Mean nearest-neighbour distance and density of crystals of space group Pm that contain iodine from calculation

The mean nearest-neighbour distance and density in this table belong to 6 crystals of space group Pm that contain iodine and result from calculations with optB88-vdW in SIESTA. Unlike the other columns, the mean atomic mass comes from the chemical formula, not from a calculation.

```
crystal     mean nearest-neighbour distance (Å)  density (g/cm³)  mean atomic mass (u)
Ti2IBr2Cl3                                 2.50              3.7                    61
Ti2I2BrCl3                                 2.53              3.8                    67
Ti2I3Cl3                                   2.56              4.0                    73
CsGeI2F                                    2.71              4.5                    96
Au2P3TeI2                                  2.61              6.8                   109
Au2PTe3I2                                  2.81              7.4                   133
```

The mean nearest-neighbour distance ranges from 2.50 Å for Ti2IBr2Cl3 up to 2.81 Å for Au2PTe3I2. Sort the table by mean nearest-neighbour distance, and the mean atomic mass mostly increases along with it. The tendency breaks for CsGeI2F and Au2P3TeI2. With 2.71 Å against 2.61 Å, the mean nearest-neighbour distance of CsGeI2F is larger, yet its mean atomic mass (96 u) is lower than that of Au2P3TeI2 (109 u).